**Calculated densities of states near the Fermi level of crystals of space group P6_3/mmc**

For 11 crystals of space group P6_3/mmc, the table gives the densities of states near the Fermi level as we calculate them with PBEsol, using FLEUR. These calculations start from structures that we relax beforehand with r2SCAN. The formula alone gives the mean atomic mass, so this column is not a calculated result.

| crystal | mean atomic mass (u) | DOS within 0.2 eV of the Fermi level (states/eV per atom) |
|---|---|---|
| CoCu3 | 62.39 | 1.2 |
| Zr2InB | 77.02 | 0.7 |
| Ni2Sn | 78.70 | 0.6 |
| GaMo2C | 68.41 | 0.6 |
| Zr2SnC | 78.29 | 0.4 |
| LuAl3 | 63.98 | 0.4 |
| MgAg3 | 86.98 | 0.3 |
| CaCuP | 44.87 | 0.2 |
| TiC | 29.94 | 0.1 |
| ZrC | 51.62 | 0.1 |
| HfC | 95.25 | 0.1 |

For the remaining crystals the mean density of states near the Fermi level is 0.6 states/eV per atom, while for the 5 that contain carbon it is 0.3 states/eV per atom. No clear tendency connects density of states near the Fermi level and mean atomic mass in the table.